Calculations with MS2 in GPAW supply the minimum direct gap, volume per atom and formation energy of 8 crystals that contain nitrogen, which the following table sets side by side. One column, the mean atomic mass, stands apart: the formula determines it, not the calculations.

```
crystal,minimum direct gap (eV),mean atomic mass (u),volume per atom (Å³),formation energy (eV/atom)
HfPbN2 (P4/nmm),0.59,103.43,15.88,-0.679
ScAl2GaN4 (P4mm),1.14,28.08,9.49,-1.117
ScN (P6_3/mmc),1.51,29.48,13.40,-1.920
YScN2 (P3m1),1.86,40.47,15.32,-1.744
BN (NiAs type),5.70,12.41,5.32,0.582
BN (rock salt),6.37,12.41,5.27,0.580
BN (wurtzite),9.05,12.41,5.85,-1.277
BN (zinc blende),9.83,12.41,5.84,-1.297
```

The minimum direct gap ranges from 0.59 eV for HfPbN2 up to 9.83 eV for BN (zinc blende). Sort the crystals by minimum direct gap, and their mean atomic masses mostly run the other way. With a minimum direct gap of 1.86 eV, YScN2 outranks ScAl2GaN4 at 1.14 eV. Its mean atomic mass, however, comes out higher: 40.47 u for YScN2 against 28.08 u for ScAl2GaN4. Split the table in two: 4 crystals contain boron and average a minimum direct gap of 7.74 eV, and the remaining ones average 1.27 eV.